## Results for point defects in crystals that contain germanium: maximum shift of a host atom and defect formation energy

The table below lists the maximum shift of a host atom and defect formation energy of 8 point defects in crystals that contain germanium. All values were calculated with PET-OMat-S in UPET.

| crystal | crystal structure | defect | max. shift of a host atom (Å) | defect formation energy (eV) |
|---|---|---|---|---|
| Ni8Ge | I4/mmm | Ni vacancy (next to 2 Ge and 10 Ni), cell of 26 atoms | 0.1 | 1.019 |
| SnGeSiC | P3m1 | Ge-on-Si antisite, cell of 36 atoms | 0.1 | 0.402 |
| Si2GeN4 | Imma | Ge-on-Si antisite (4-fold site), cell of 28 atoms | 0.1 | 1.975 |
| SiGeO4 | Cmmm | Si-on-Ge antisite, cell of 24 atoms | 0.1 | -2.908 |
| Si3GeC2 | Cmc2_1 | Ge vacancy, cell of 23 atoms | 0.4 | 1.140 |
| Ge9Sn | R3m | Ge vacancy (site 8 of 9), cell of 29 atoms | 0.4 | 2.350 |
| SiGe11 | P3m1 | Ge vacancy (site 6 of 11), cell of 47 atoms | 0.6 | 3.142 |
| Ge5SnN8 | Pm | Sn interstitial, cell of 29 atoms | 1.1 | 3.047 |

The highest defect formation energy in this set belongs to the Ge vacancy in SiGe11 (3.142 eV) and the lowest to the Si-on-Ge antisite in SiGeO4 (-2.908 eV). As a rule, where the defect formation energy is higher, the maximum shift of a host atom is larger too. The tendency does not hold for the Ge-on-Si antisite in Si2GeN4 compared with the Ge vacancy in Si3GeC2. With 1.975 eV its defect formation energy is higher than the 1.140 eV of the Ge vacancy in Si3GeC2, while its maximum shift of a host atom of 0.1 Å is smaller than 0.4 Å.